# Results for crystals of space group Pmmm: degree of spin polarisation near the Fermi level and Fermi velocity

The table lists degree of spin polarisation near the Fermi level and Fermi velocity for 11 crystals of space group Pmmm, calculated with WC in FLEUR. Relaxation of the structures had been done separately with PBEsol. The column for mean atomic mass is computed from the formula alone.

```
crystal   mean atomic mass (u)  degree of spin polarisation (%)  mean Fermi velocity (×10⁵ m/s)
FeCoPtRh                   103                                1                             2.9
AlFeNiIr                    83                               52                             2.8
Co2PdPt                    105                               68                             3.1
MnNi2Pt                     92                               20                             2.1
MnFeCoPt                    91                               44                             2.6
MnGaNiRh                    72                                5                             4.3
FeNi2Pt                     92                               53                             2.6
MnFeNi2                     57                               40                             2.2
Fe2CoPt                     91                               45                             2.8
Fe2CoNi                     57                               25                             2.6
Fe2NiPt                     91                               37                             4.1
```

Within this set, degree of spin polarisation near the Fermi level does not follow mean atomic mass in any clear way.